### Computed formation energy and band gap for a set of crystals of space group Cm

In what follows, 18 crystals of space group Cm are compared by their formation energy and band gap, all calculated with r2SCAN in VASP.

```
crystal         formation energy (eV/atom)  band gap (eV)
Y3Sc2Al3N8                           -1.70           1.68
TiAl4Co2                             -0.32           0.00
AlGa2Cd3Bi3Te3                       -0.27           0.00
Al2Ga2AsP3                           -0.61           1.73
ZnCd2HgS4                            -0.68           1.21
Al6NiPt3Ru2                          -0.93           0.00
MgZnCd2Se4                           -0.94           1.57
Al4In2Sb3As3                         -0.37           0.73
Mg4TeS3                              -1.46           2.49
Pb6TeSe3S2                           -0.59           0.69
HfGa2MoO8                            -2.48           1.90
ZrHfV4                                0.06           0.00
Y3Sc2In3N8                           -1.26           1.58
Si6SnC3                               0.50           0.00
In4AsN3                               0.01           0.00
Hg7Te5Se2                            -0.20           0.00
Si4PbC5                               0.08           1.17
ZrHf2GeO8                            -3.26           4.23
```

Among the 3 crystals that contain hafnium, the mean band gap is 2.04 eV, compared with 0.86 eV for the remaining ones. A larger band gap is, for the most part, accompanied by a lower formation energy. Against this tendency, Si4PbC5 has a larger band gap than Al6NiPt3Ru2 (1.17 eV against 0.00 eV) but a higher formation energy (0.08 eV/atom against -0.93 eV/atom).